## Elastic constant C44, Young's modulus and elastic constant C12 for crystals that contain silicon

Calculated elastic constant C44, Young's modulus and elastic constant C12 for 9 crystals that contain silicon are given in the table. The calculations used PET-OMAD-S as implemented in UPET.

| crystal | structure | C44 (GPa) | Young's modulus (GPa) | C12 (GPa) |
|---|---|---|---|---|
| Si2Ge3SnN8 | R-3m | 161.92 | 421.8 | 124.10 |
| NbVSi | P3m1 | 66.23 | 92.3 | 104.92 |
| TaSi5C6 | P3m1 | 47.03 | 255.2 | 94.40 |
| Zr2Si4Ge3C3 | P3m1 | 25.12 | 75.6 | 70.80 |
| YAl2Si2 | P-3m1 | 53.18 | 97.4 | 58.10 |
| SiGe | P6_3/mmc | 41.18 | 116.0 | 53.10 |
| MgSiAs2 | P3m1 | 21.84 | 45.7 | 46.24 |
| NaGaSi | P4/nmm | 17.89 | 38.7 | 42.97 |
| Tl2PdSi2 | P-3m1 | 3.91 | 29.9 | 34.70 |

The highest Young's modulus in the table belongs to Si2Ge3SnN8 (421.8 GPa), and the lowest to Tl2PdSi2 (29.9 GPa). Crystals with a higher Young's modulus tend to have a higher elastic constant C44 as well, although the trend is not strict. One departure from the trend: TaSi5C6 has a higher Young's modulus than NbVSi (255.2 GPa versus 92.3 GPa), while its elastic constant C44 is lower (47.03 GPa versus 66.23 GPa). Of the crystals listed, 3 contain germanium. Their mean Young's modulus is 204.5 GPa, while the others have a mean of 93.2 GPa.